In UPET, we ran PET-OMat-S calculations on 8 crystals that contain fluorine. The table holds the resulting volume per atom and longitudinal speed of sound.

| crystal | structure | volume per atom (Å³) | longitudinal speed of sound (km/s) |
|---|---|---|---|
| CoF2 | rutile | 12.1 | 5.7 |
| K2MgCrF6 | I4/mmm | 14.4 | 5.7 |
| MnF2 | rutile | 13.8 | 5.7 |
| RbKCo2F6 | Fm-3m | 14.3 | 5.2 |
| CsMgF3 | cubic perovskite | 15.4 | 4.9 |
| KCdF3 | cubic perovskite | 17.8 | 4.6 |
| K3TeF | Pm-3m | 30.3 | 3.6 |
| RbF | rock salt | 23.6 | 3.4 |

With 30.3 Å³, the volume per atom of K3TeF is the largest in this table. The volume per atom of CoF2, 12.1 Å³, is the smallest. On the whole, the volume per atom falls as the longitudinal speed of sound rises: where the longitudinal speed of sound is higher, the volume per atom is mostly smaller. K2MgCrF6 and RbKCo2F6 go against this tendency. The longitudinal speed of sound is 5.7 km/s for K2MgCrF6 and 5.2 km/s for RbKCo2F6, so it is higher for K2MgCrF6, but the volume per atom of K2MgCrF6 is larger: 14.4 Å³ compared with 14.3 Å³.